The table below lists the calculated Debye temperature, minimum direct gap and Poisson's ratio of 8 crystals of space group I4_1/amd. All values were obtained with r2SCAN in the unnamed plane-wave code.

| crystal | elastic Debye temperature (K) | minimum direct gap (eV) | Poisson's ratio |
|---|---|---|---|
| ZnCr2O4 | 582.6 | 2.35 | 0.33 |
| MgCr2O4 | 633.2 | 2.52 | 0.32 |
| SnO2 | 421.8 | 2.75 | 0.35 |
| TiO2 | 595.2 | 2.86 | 0.36 |
| TaAlO4 | 577.8 | 4.42 | 0.33 |
| ZrO2 | 401.5 | 4.71 | 0.40 |
| ThGeO4 | 387.4 | 4.87 | 0.35 |
| HfO2 | 339.3 | 5.27 | 0.38 |

Of all the entries, ZrO2 reaches the highest Poisson's ratio, 0.40, whereas MgCr2O4 shows the lowest, 0.32. Crystals with a larger minimum direct gap tend to have a higher Poisson's ratio as well. The trend does not hold for TaAlO4 and SnO2. Although the minimum direct gap of TaAlO4, 4.42 eV, is larger than that of SnO2, 2.75 eV, its Poisson's ratio is lower, at 0.33 against 0.35. Along TiO2 0.36, ZrO2 0.40, HfO2 0.38, in which only one element changes down its group, the Poisson's ratio follows no steady trend.